The table lists 11 point defects in crystals that contain antimony. For each, it gives the change in volume per atom and distance to the site's neighbours. The values were calculated with r2SCAN+rVV10 in the unnamed plane-wave code.

```
crystal,crystal structure,defect,change in volume (%),mean distance to neighbours (Å)
SnSb4Se7,P-3m1,"Bi-doped, cell of 48 atoms",0.79,2.95
Ga7Sb3As4,R3,"S-doped, cell of 28 atoms",0.91,2.48
Sn2Sb2Te4S,P-3m1,"Br-doped, cell of 36 atoms",0.78,3.21
Al4Ga2Sb5As,P3m1,"Pb-doped, cell of 48 atoms",1.51,2.90
Bi5SbTe3Se3,P3m1,6.67% Co,-2.49,2.58
ScNiSb,half-Heusler,"Pt-doped, cell of 48 atoms",0.98,2.70
SrCaSb,I4/mmm,"Pb-doped, cell of 30 atoms",0.08,3.39
Ti2GaPt2Sb,I-42d,"Nb-doped, cell of 24 atoms",0.56,2.89
SbTe,P-3m1,"Sn-doped, cell of 48 atoms",-0.58,3.11
NaCdSb,Pnma,"Cu-doped, cell of 24 atoms",-2.97,2.72
Ge2Sb2Te5,P-3m1,"C-doped, cell of 36 atoms",-2.10,2.29
```

The change in volume per atom was largest for Pb-doped Al4Ga2Sb5As (1.51 %) and smallest for Cu-doped NaCdSb (-2.97 %). Change in volume per atom and distance to the site's neighbours showed no clear relation in this table. The 3 crystals that contain gallium had a mean change in volume per atom of 0.99 %. The others averaged -0.69 %.